## Films that contain cadmium: computed surface energy and band gap

This table lists the surface energy and band gap of 11 films that contain cadmium. All values were calculated with LDA in the unnamed code.

| crystal | crystal structure | film | surface energy (J/m²) | band gap (eV) |
|---|---|---|---|---|
| CdNiO2(11-20) | P3m1 | 9.8 Å | 0.633 | 0.00 |
| CdO(10-10) | wurtzite | 9.3 Å | 0.953 | 0.31 |
| CdPbTe2(11-20) | R-3m | 8.7 Å | 0.380 | 0.39 |
| CdSnTe2(11-20) | R-3m | 4.3 Å | 0.288 | 0.72 |
| ZnCd2Te2Se(010) | Imm2 | 8.7 Å | 0.389 | 1.08 |
| ZnCdTeSe(11-20) | R3m | 6.3 Å | 0.333 | 1.52 |
| ScInCdO4(11-20) | R3m | 6.8 Å | 1.192 | 1.65 |
| Mg2ZnCdO4(11-20) | P3m1 | 4.9 Å | 1.289 | 1.84 |
| ZnCdSe2(11-20) | P3m1 | 6.1 Å | 0.421 | 1.88 |
| Be2Cd2HgTe5(11-20) | R3m | 4.3 Å | 0.253 | 2.08 |
| MgCdS2(11-20) | P3m1 | 8.1 Å | 0.584 | 2.45 |

In this table, the band gap and the surface energy show no clear relation. The mean surface energy is 1.017 J/m² for the 4 crystals that contain oxygen. It is 0.378 J/m² for all the others.